Using GPAW 26.7.0, we computed the formation energy and mean nearest-neighbour distance of 9 crystals of space group I4/mmm that contain sulfur at the PBE level. The results are listed in the table. The mean atomic mass is included for reference and is fixed by the formula, independent of the calculations.

```json
[
  {"crystal": "Ge3Te2S", "mean atomic mass (u)": 84.2, "formation energy (eV/atom)": -0.070, "mean nearest-neighbour distance (Å)": 2.7994},
  {"crystal": "Ge3SeS2", "mean atomic mass (u)": 60.2, "formation energy (eV/atom)": -0.214, "mean nearest-neighbour distance (Å)": 2.6911},
  {"crystal": "Bi2SO2", "mean atomic mass (u)": 96.4, "formation energy (eV/atom)": -0.938, "mean nearest-neighbour distance (Å)": 2.5082},
  {"crystal": "Ge2SnS3", "mean atomic mass (u)": 60.0, "formation energy (eV/atom)": -0.265, "mean nearest-neighbour distance (Å)": 2.6426},
  {"crystal": "V2S5", "mean atomic mass (u)": 37.5, "formation energy (eV/atom)": -0.350, "mean nearest-neighbour distance (Å)": 2.2085},
  {"crystal": "Cd3Te2S", "mean atomic mass (u)": 104.1, "formation energy (eV/atom)": -0.319, "mean nearest-neighbour distance (Å)": 2.8022},
  {"crystal": "Sn3Te2S", "mean atomic mass (u)": 107.2, "formation energy (eV/atom)": -0.274, "mean nearest-neighbour distance (Å)": 3.0035},
  {"crystal": "Ga3SbS4", "mean atomic mass (u)": 57.4, "formation energy (eV/atom)": -0.294, "mean nearest-neighbour distance (Å)": 2.7100},
  {"crystal": "Ga2TeS2", "mean atomic mass (u)": 66.2, "formation energy (eV/atom)": -0.036, "mean nearest-neighbour distance (Å)": 2.6985}
]
```

In general, the mean atomic mass increases with the mean nearest-neighbour distance, so that a larger mean nearest-neighbour distance mostly goes along with a higher mean atomic mass. This trend is not without exceptions. Ga3SbS4 has a larger mean nearest-neighbour distance than Bi2SO2 (2.7100 Å against 2.5082 Å), yet its mean atomic mass is lower (57.4 u against 96.4 u).